Elastic constant C44, volume per atom and band gap for a set of crystals that contain aluminium

The elastic constant C44, volume per atom and band gap given below were computed for 6 crystals that contain aluminium at the RPBE level, with VASP used for all runs.

```
crystal	structure	C44 (GPa)	volume per atom (Å³)	band gap (eV)
AlRu	CsCl type	121.71	13.76	0.00
Al3As2P	I-4m2	53.36	23.07	1.61
AlN	rock salt	298.93	8.56	4.38
AlP	zinc blende	60.55	21.23	1.75
Ga3AlAs4	P-43m	49.13	24.37	0.46
AlCo	CsCl type	135.11	11.85	0.00
```

In terms of elastic constant C44, AlN comes out on top with 298.93 GPa, and Ga3AlAs4 at the bottom with 49.13 GPa. The order of the crystals by elastic constant C44 is the exact reverse of their order by volume per atom.